Summary of maximum atomic spin moments in crystals of space group Pnma

For 14 crystals of space group Pnma, we calculated the maximum atomic spin moments with r2SCAN, using the unnamed code, and collect the results here. Before these calculations, the crystal structures were relaxed with PBE. The mean atomic mass is not a calculated result but follows from the formula.

```
crystal   mean atomic mass (u)  max. spin moment of an atom (μB)
VSeO5                    29.99                             0.846
YNiO3                    39.12                             0.961
Co2Si                    48.65                             1.102
NbCrP                    58.63                             1.760
FeB                      33.33                             1.997
LaCrO3                   47.78                             2.405
YCrO3                    37.78                             2.414
LuCrO3                   54.99                             2.419
CrAs                     63.46                             2.824
MnHO2                    21.99                             3.135
FeHO2                    22.21                             3.734
NaMnAsO4                 30.98                             4.188
DyRuSi                   97.22                             4.986
GdScO3                   50.04                             6.854
```

Of all entries, GdScO3 has the largest maximum atomic spin moment, at 6.854 μB, and VSeO5 the smallest, at 0.846 μB. In this table, mean atomic mass and maximum atomic spin moment show no clear relation.